### Results for crystals that contain titanium: density of states near the Fermi level and Fermi velocity

The following 11 crystals that contain titanium were calculated with rev-vdW-DF2 in VASP. The table gives their density of states near the Fermi level and Fermi velocity. Before the present calculations, each structure was relaxed with r2SCAN. Mean atomic masses are taken from the chemical formulas, not from the calculations.

```
crystal,DOS within 0.2 eV of the Fermi level (states/eV per atom),mean atomic mass (u),mean Fermi velocity (×10⁵ m/s)
TiNbC2 (P4/mmm),0.3,41,6.3
TiTaCN (R3m),0.3,64,6.5
TiVCN (R3m),0.4,31,4.2
TiPt3 (Cu3Au type),0.5,158,2.5
TiNbSiGe (Cmm2),0.5,60,4.0
TiAl2W (Pmmm),0.5,71,4.2
HfTiSiGe (Cmm2),0.5,82,3.6
TiVSiGe (Cmm2),0.7,50,3.0
TiTaRu2 (P4/mmm),0.9,108,2.9
Ti2CuRu (P4/mmm),1.0,65,2.6
Ti2AlCu (Cmmm),1.1,47,3.0
```

Ranked by density of states near the Fermi level, the crystals largely fall in the reverse order in Fermi velocity, but the match is not exact. Ti2AlCu is an exception to this: its density of states near the Fermi level is higher than that of TiPt3 (1.1 states/eV per atom against 0.5 states/eV per atom), yet its Fermi velocity is higher (3.0 ×10⁵ m/s against 2.5 ×10⁵ m/s).